**Maximum shift of a host atom and defect formation energy for point defects in crystals that contain lithium**

Calculations with PBEsol in VASP gave the maximum shift of a host atom and defect formation energy shown here. The set covers 13 point defects in crystals that contain lithium.

<table>
<tr><th>crystal</th><th>crystal structure</th><th>defect</th><th>max. shift of a host atom (Å)</th><th>defect formation energy (eV)</th></tr>
<tr><td>LiC6</td><td>P6/mmm</td><td>N interstitial, cell of 43 atoms</td><td>0.597</td><td>4.7</td></tr>
<tr><td>NaLiTa2O6</td><td>R3</td><td>Li vacancy, cell of 39 atoms</td><td>0.146</td><td>4.9</td></tr>
<tr><td>Li2InNi</td><td>F-43m</td><td>Ni vacancy, cell of 31 atoms</td><td>0.061</td><td>0.5</td></tr>
<tr><td>Sr2Li2TeC</td><td>Pmn2_1</td><td>Li vacancy (11-fold site), cell of 23 atoms</td><td>0.247</td><td>1.2</td></tr>
<tr><td>LiLu4AlSe8</td><td>F-43m</td><td>Cu interstitial, cell of 29 atoms</td><td>0.186</td><td>0.8</td></tr>
<tr><td>Li5SbO5</td><td>C2/m</td><td>H interstitial, cell of 45 atoms</td><td>0.317</td><td>1.7</td></tr>
<tr><td>CaLi2</td><td>cubic Laves</td><td>H interstitial, cell of 25 atoms</td><td>0.145</td><td>−0.6</td></tr>
<tr><td>Li2TaNbO6</td><td>R-3</td><td>Ta-on-Nb antisite, cell of 40 atoms</td><td>0.007</td><td>−0.6</td></tr>
<tr><td>Li2SnN2</td><td>P-3m1</td><td>Li vacancy, cell of 44 atoms</td><td>0.289</td><td>2.3</td></tr>
<tr><td>BaLi2Ta2O7</td><td>I4/mmm</td><td>Ta interstitial, cell of 25 atoms</td><td>2.521</td><td>2.3</td></tr>
<tr><td>LiSbSe2</td><td>R-3m</td><td>Se vacancy, cell of 27 atoms</td><td>0.234</td><td>1.8</td></tr>
<tr><td>Li6BrClO2</td><td>P4/mmm</td><td>Br-on-Cl antisite, cell of 40 atoms</td><td>0.028</td><td>0.5</td></tr>
<tr><td>LiTi2O4</td><td>spinel</td><td>Li-on-Ti antisite, cell of 28 atoms</td><td>0.143</td><td>1.1</td></tr>
</table>

A higher defect formation energy usually goes with a larger maximum shift of a host atom in this table. Compare the Li vacancy in NaLiTa2O6 and the H interstitial in Li5SbO5. The Li vacancy in NaLiTa2O6 has the higher defect formation energy, 4.9 eV against 1.7 eV. Its maximum shift of a host atom, 0.146 Å, is still smaller than the 0.317 Å of the H interstitial in Li5SbO5. The defects are neutral. Their energies are for atoms exchanged with the pure elements.